Computed maximum atomic spin moment and band gap on the k-point mesh across crystals that contain germanium

For 18 crystals that contain germanium, the maximum atomic spin moment and band gap on the k-point mesh were calculated with PBE+U using VASP, and the results are collected in the following table. Zero stands for any gap under 0.1 eV. The mean atomic mass in the table is not a result of the calculations but follows from the formula.

```
crystal       structure  mean atomic mass (u)  max. spin moment of an atom (μB)  gap on the k-point mesh (eV)
Gd4RhIr6Ge6       Im-3m                   137                              6.88                           0.0
GdPtGe2            Immm                   124                              6.92                           0.0
LiEu2Ge2         P4/mbm                    91                              6.75                           0.0
Eu3Fe4Ge4          Immm                    88                              6.70                           0.0
BaEu2Rh4Ge16     I4/mmm                    88                              6.73                           0.0
EuMn6Ge2Sn4      P6/mmm                    85                              6.74                           0.0
Eu2Fe2CoGe5        Ibam                    84                              6.69                           0.0
Cs3VGe2O7          C2/c                    54                              1.87                           2.1
Mn2Ag2Ge2O7        Ama2                    45                              4.58                           0.8
BaCoGe2O6          C2/c                    44                              2.73                           2.4
Cr2Ag6GeF18        P321                    43                              2.90                           0.0
Rb2Fe3Ge5O14        P-1                    39                              3.74                           1.3
SrMnGe2O7          Cmcm                    36                              2.75                           1.0
FeNiGeO4           Pnma                    36                              3.75                           1.8
K2Co2Ge2O7         Ama2                    35                              2.68                           2.3
K6CoGe2O8           P-1                    33                              2.66                           1.9
CaFe2GeO6            C2                    32                              4.31                           2.5
Ca2Cr2GeO7      P-42_1m                    31                              2.83                           1.2
```

Among these crystals, the largest maximum atomic spin moment belongs to GdPtGe2 (6.92 μB) and the smallest maximum atomic spin moment to Cs3VGe2O7 (1.87 μB). In most cases, a crystal with a larger band gap on the k-point mesh has a smaller maximum atomic spin moment. Compared with SrMnGe2O7, CaFe2GeO6 has the larger band gap on the k-point mesh (2.5 eV against 1.0 eV). Even so, its maximum atomic spin moment is larger: 4.31 μB against 2.75 μB. The 10 crystals that contain oxygen have a mean maximum atomic spin moment of 3.19 μB, the others one of 6.29 μB.